The work function, layer spacing and density of states near the Fermi level in the following table were computed in SIESTA with LDA, for 17 sheets that contain sulfur.

<table>
<tr><th>crystal</th><th>form</th><th>work function (eV)</th><th>layer spacing (Å)</th><th>DOS within 0.2 eV of the Fermi level (states/eV per atom)</th></tr>
<tr><td>Nb2CS2</td><td>2 layers</td><td>5.726</td><td>8.4137</td><td>0.269</td></tr>
<tr><td>TaS2</td><td>turned 180°, S over S</td><td>6.262</td><td>6.3850</td><td>0.739</td></tr>
<tr><td>ReMoS4</td><td>3 layers</td><td>4.713</td><td>5.9496</td><td>0.423</td></tr>
<tr><td>ZrSnSe2S2</td><td>2 layers</td><td>6.122</td><td>5.9487</td><td>0.202</td></tr>
<tr><td>TiSnSe3S</td><td>2 layers</td><td>5.971</td><td>5.8859</td><td>0.230</td></tr>
<tr><td>NbS2</td><td>2 layers</td><td>5.479</td><td>5.8785</td><td>0.579</td></tr>
<tr><td>TaMoS4</td><td>2 layers</td><td>6.159</td><td>5.8753</td><td>0.446</td></tr>
<tr><td>TaWS4</td><td>2 layers</td><td>5.933</td><td>5.8329</td><td>0.313</td></tr>
<tr><td>NbWS4</td><td>2 layers</td><td>6.122</td><td>5.8181</td><td>0.495</td></tr>
<tr><td>VMoS4</td><td>2 layers</td><td>6.253</td><td>5.8102</td><td>0.535</td></tr>
<tr><td>TiSnSe2S2</td><td>2 layers</td><td>6.037</td><td>5.7767</td><td>0.259</td></tr>
<tr><td>TaPtSeS3</td><td>2 layers</td><td>5.093</td><td>5.6737</td><td>0.590</td></tr>
<tr><td>TiSeS</td><td>3 layers</td><td>5.842</td><td>5.6570</td><td>0.239</td></tr>
<tr><td>TaNbPdS6</td><td>2 layers</td><td>5.782</td><td>5.6269</td><td>0.154</td></tr>
<tr><td>VS2</td><td>3 layers</td><td>5.718</td><td>5.5056</td><td>0.637</td></tr>
<tr><td>TaSnS4</td><td>2 layers</td><td>5.756</td><td>5.4711</td><td>0.389</td></tr>
<tr><td>TiS2</td><td>4 layers</td><td>5.930</td><td>5.4670</td><td>0.207</td></tr>
</table>

Comparing the layer spacing with the work function, there is no clear relation between them for this set of crystals. If you separate the 4 crystals that contain niobium from the others, the mean layer spacing comes to 6.4343 Å for them and 5.7876 Å for the rest.